# Overview of sheets that contain antimony with calculated minimum direct gap, electron affinity and ionisation energy

The values in this table come from PBEsol+D3 calculations in GPAW and cover the minimum direct gap, electron affinity and ionisation energy of 10 sheets that contain antimony. The crystal structures come from a prior relaxation with PBE+D3(BJ).

\begin{tabular}{lrrrr}
\hline
crystal & form & minimum direct gap (eV) & electron affinity (eV) & ionisation energy (eV) \\
\hline
BiSbI6 & 3 layers & 2.131 & 3.78 & 5.91 \\
Sb2Te2Se & single layer & 0.961 & 4.11 & 4.80 \\
Sb2Se3 & 4 layers & 0.806 & 4.13 & 4.87 \\
Bi2Sb4Te9 & 2 layers & 0.498 & 4.19 & 4.66 \\
Sb2Te3 & 3 layers & 0.275 & 4.21 & 4.48 \\
Bi3SbTe6 & 2 layers & 0.547 & 4.23 & 4.75 \\
BiSbTe2Se & turned 180°, Te over Sb & 0.573 & 4.30 & 4.79 \\
Sb2S3 & single layer & 1.304 & 4.71 & 6.00 \\
BiSbTeSe2 & turned 180°, Se over Te & 0.602 & 4.78 & 5.35 \\
BiSbS3 & single layer & 1.346 & 4.93 & 6.07 \\
\hline
\end{tabular}

- Where the ionisation energy is higher, the minimum direct gap is mostly larger too.
- The tendency does not hold between BiSbTeSe2 and Sb2Te2Se: the ionisation energy is 5.35 eV for BiSbTeSe2 and 4.80 eV for Sb2Te2Se, but the minimum direct gap is 0.602 eV for BiSbTeSe2 and 0.961 eV for Sb2Te2Se, so BiSbTeSe2 has the smaller minimum direct gap.
- The 6 crystals that contain tellurium have a mean ionisation energy of 4.80 eV, the others a mean of 5.71 eV.